### Calculated mean nearest-neighbour distance, minimum direct gap and density of crystals that contain strontium

For 12 crystals that contain strontium we calculated the mean nearest-neighbour distance, minimum direct gap and density with revTPSS, using VASP 6.6.1. The results are collected in the table below. It should be borne in mind that the mean atomic mass is determined by the formula and not by the calculations.

| crystal | mean nearest-neighbour distance (Å) | minimum direct gap (eV) | density (g/cm³) | mean atomic mass (u) |
|---|---|---|---|---|
| SrSnO3 (cubic perovskite) | 2.22 | 2.12 | 6.146 | 51 |
| SrZrO3 (cubic perovskite) | 2.25 | 3.73 | 5.228 | 45 |
| SrCaTeS (R3m) | 3.03 | 2.33 | 4.001 | 72 |
| Sr2TaAlO6 (Fm-3m) | 2.09 | 3.65 | 6.669 | 48 |
| Sr3SbAs (Pm-3m) | 3.15 | 0.33 | 3.860 | 92 |
| Sr2NbBiO6 (I4/m) | 2.17 | 1.97 | 6.330 | 57 |
| SrSb2O6 (P-31m) | 2.07 | 3.42 | 5.319 | 47 |
| Sr4SeS3 (Pm-3m) | 3.05 | 2.45 | 3.833 | 66 |
| Sr2LaNbO6 (I4/m) | 2.18 | 3.20 | 5.410 | 50 |
| SrZrAl2O6 (P4/mmm) | 1.99 | 2.37 | 5.404 | 33 |
| BaSrZr2O6 (R3m) | 2.26 | 3.34 | 5.700 | 50 |
| Sr2NbSbO6 (I4/m) | 2.16 | 0.94 | 5.556 | 49 |

The mean atomic mass and the mean nearest-neighbour distance broadly increase together across the table. This tendency is not without exceptions. Sr2NbBiO6 has a higher mean atomic mass than SrZrO3 (57 u against 45 u), yet its mean nearest-neighbour distance is smaller (2.17 Å against 2.25 Å).